This table gives the mean nearest-neighbour distance and band gap of 8 single layers that contain sulfur as calculated with PBE+D3(BJ) in GPAW.

\begin{tabular}{lrr}
\hline
crystal & mean nearest-neighbour distance (Å) & band gap (eV) \\
\hline
NbS2 & 2.471 & 0.0 \\
ReMo3S8 & 2.393 & 0.0 \\
TaS2 & 2.472 & 0.0 \\
TaNbSe2S2 & 2.510 & 0.0 \\
VS2 & 2.356 & 0.0 \\
VSn2S6 & 2.469 & 0.0 \\
ZrSnSe2S2 & 2.581 & 0.0 \\
SnTeS & 2.729 & 0.0 \\
\hline
\end{tabular}

The mean nearest-neighbour distance spans from 2.356 Å for VS2 to 2.729 Å for SnTeS. The mean nearest-neighbour distance and the band gap show no clear relation in this table.